**Calculated elastic constant C11 and elastic constant C33 of crystals that contain zinc**

This table holds calculated elastic constant C11 and elastic constant C33 for 13 crystals that contain zinc. The method is MACE-MPA-0, the program MACE.

| crystal | structure | C11 (GPa) | C33 (GPa) |
|---|---|---|---|
| Zn2SiSnO6 | R-3 | 285.61 | 234.2 |
| ZnSiO3 | R-3c | 212.52 | 132.8 |
| Mg3ZnO4 | P3m1 | 195.48 | 200.0 |
| Mg3Zn2CuO6 | P3m1 | 191.83 | 154.0 |
| Zn3CdO4 | P-4m2 | 176.38 | 139.5 |
| Mg2ZnCdO4 | P-4m2 | 169.78 | 128.2 |
| MgZnHgO3 | P3m1 | 140.61 | 192.5 |
| Eu2ZnAl3 | R-3m | 112.45 | 110.5 |
| Zn4CdS5 | R3m | 101.88 | 127.4 |
| ZnBeCdSe3 | P3m1 | 86.79 | 116.2 |
| Zn2TeSe | P-6m2 | 73.60 | 116.2 |
| ZnAlGaSe4 | I-4 | 61.19 | 63.1 |
| ZnCdHgTe3 | P3m1 | 60.06 | 67.5 |

- A higher elastic constant C33 tends to go with a higher elastic constant C11.
- One exception is MgZnHgO3. Its elastic constant C33 is higher than that of ZnSiO3, 192.5 GPa against 132.8 GPa, but its elastic constant C11 is lower, 140.61 GPa against 212.52 GPa.
- The 7 crystals that contain oxygen have a mean elastic constant C11 of 196.03 GPa, the others one of 82.66 GPa.